The table below lists the distance to the site's neighbours and density of states near the Fermi level of 17 point defects in crystals that contain selenium, calculated with PBEsol in VASP.

| crystal | crystal structure | defect | mean distance to neighbours (Å) | DOS within 0.4 eV of the Fermi level (states/eV per atom) |
|---|---|---|---|---|
| TlNi2Se2 | I4/mmm | Br-doped, cell of 25 atoms | 3.238 | 0.709 |
| Ta2PdSe2S4 | – | 25% As, sheet | 2.944 | 0.241 |
| Zr2As3Se | P4mm | Br-doped, cell of 24 atoms | 2.901 | 0.278 |
| Mg2CdSnSe4 | P4/mmm | 25% Cl | 2.856 | 0.238 |
| PtSnSe4 | – | 25% Bi, sheet | 2.825 | 0.162 |
| TiSnSe2S2 | – | 25% Bi, sheet | 2.790 | 0.225 |
| ZrTiSeC | R3m | Te-doped, cell of 28 atoms | 2.789 | 0.385 |
| InAgSe2 | R-3m | 25% Zn | 2.719 | 0.373 |
| TiSnSe4 | – | 16.7% Sb, sheet | 2.717 | 0.282 |
| PdTeSe | P3m1 | 25% I | 2.699 | 0.481 |
| VSe2 | – | 25% Nb, sheet | 2.555 | 0.611 |
| InMo6Se8 | R-3 | Br-doped, cell of 30 atoms | 2.550 | 0.493 |
| ZrSnSe2S2 | – | 25% Al, sheet | 2.526 | 0.322 |
| HfSe2 | – | 12.5% P, sheet | 2.479 | 0.269 |
| Cr2CuSe4 | spinel | Al-doped, cell of 28 atoms | 2.399 | 0.254 |
| Cu2SeBr | R3m | Cl-doped, cell of 28 atoms | 2.357 | 0.513 |
| PtSe2 | – | 4.17% P, sheet | 2.329 | 0.119 |

Knowing the distance to the site's neighbours of one of these crystals doesn't tell you much about its density of states near the Fermi level. Of all the crystals here, Br-doped TlNi2Se2 has the highest density of states near the Fermi level (0.709 states/eV per atom), while PtSe2 with 4.17% P has the lowest (0.119 states/eV per atom).